# Table of change in volume per atom and distance to the site's neighbours for point defects in crystals that contain magnesium

The workflow computed change in volume per atom and distance to the site's neighbours for 14 point defects in crystals that contain magnesium. It used PBEsol as the method and GPAW as the program. The results are collected in the following table.

| crystal | crystal structure | defect | change in volume (%) | mean distance to neighbours (Å) |
|---|---|---|---|---|
| MgAlB4 | Immm | Cd-doped, cell of 24 atoms | 3.8 | 2.5171 |
| MgRh2O4 | spinel | Sb-doped, cell of 28 atoms | 3.6 | 2.1466 |
| Mg2Cd4Te3Se3 | P3m1 | Sb-doped, cell of 36 atoms | 1.3 | 2.9067 |
| Mg3ZnS4 | Pm-3m | Ag-doped, cell of 32 atoms | 0.7 | 2.6696 |
| KMgP | P4/nmm | Ba-doped, cell of 24 atoms | 0.4 | 3.5455 |
| Mg | fcc | Sn-doped, cell of 27 atoms | 0.0 | 3.1573 |
| MgZnW2O8 | P2 | Mo-doped, cell of 24 atoms | -0.3 | 1.9397 |
| MgTiB2O6 | R-3 | 25% Cu | -0.4 | 2.1122 |
| Mg4GaBi | R-3m | 25% Pb | -0.6 | 2.9438 |
| MgAuSb | I-4m2 | 25% Sn, −2% biaxial strain in the (001) plane | -1.0 | 2.7561 |
| Mg3FeS8 | R-3 | 6.25% N | -3.5 | 1.7290 |
| Mg2In | P-62m | 16.7% Au | -4.0 | 3.0300 |
| MgTiB4 | P6/mmm | 25% C | -4.4 | 1.6894 |
| MgPb7S8 | P2/m | 14.3% Ga | -4.6 | 2.6868 |

The distance to the site's neighbours ranges from 1.6894 Å for MgTiB4 with 25% C to 3.5455 Å for Ba-doped KMgP. In this table, the change in volume per atom and the distance to the site's neighbours show no clear relation. Averaged over the 3 crystals that contain oxygen, the distance to the site's neighbours is 2.0662 Å. Averaged over the others, it is 2.6938 Å.